The values below are calculated with PET-OMAD-S in UPET and cover the transverse speed of sound, Poisson's ratio and shear modulus of 16 crystals of space group P4/nmm.

| crystal | transverse speed of sound (km/s) | Poisson's ratio | shear modulus (GPa) |
|---|---|---|---|
| HfTiC2 | 4.2 | 0.2156 | 167 |
| VRuN | 4.1 | 0.2805 | 152 |
| HfTiN2 | 3.8 | 0.2495 | 149 |
| ZrSiS | 4.1 | 0.2342 | 84 |
| HfSiSe | 2.9 | 0.2323 | 75 |
| TiAu | 2.4 | 0.3004 | 69 |
| HfGeSe | 2.6 | 0.2496 | 68 |
| MoSiAs | 3.0 | 0.3170 | 67 |
| NbMo | 2.6 | 0.3560 | 63 |
| TiCu | 3.0 | 0.2981 | 62 |
| HfSnSe | 2.3 | 0.2915 | 51 |
| SrClF | 2.5 | 0.2889 | 26 |
| SrHCl | 2.6 | 0.2552 | 25 |
| KLiS | 3.0 | 0.2417 | 18 |
| KMgBi | 1.7 | 0.2407 | 12 |
| RbMgBi | 1.5 | 0.2426 | 11 |

The shear modulus ranges from 11 GPa for RbMgBi to 167 GPa for HfTiC2. The data show a broad trend in which the shear modulus is higher where the transverse speed of sound is higher. The tendency does not hold for KLiS and TiAu. With a transverse speed of sound of 3.0 km/s, KLiS exceeds TiAu (2.4 km/s) in this respect, but its shear modulus of 18 GPa is lower than that of TiAu, which is 69 GPa. For the 4 crystals that contain titanium, we find a mean shear modulus of 112 GPa. The remaining crystals average 54 GPa.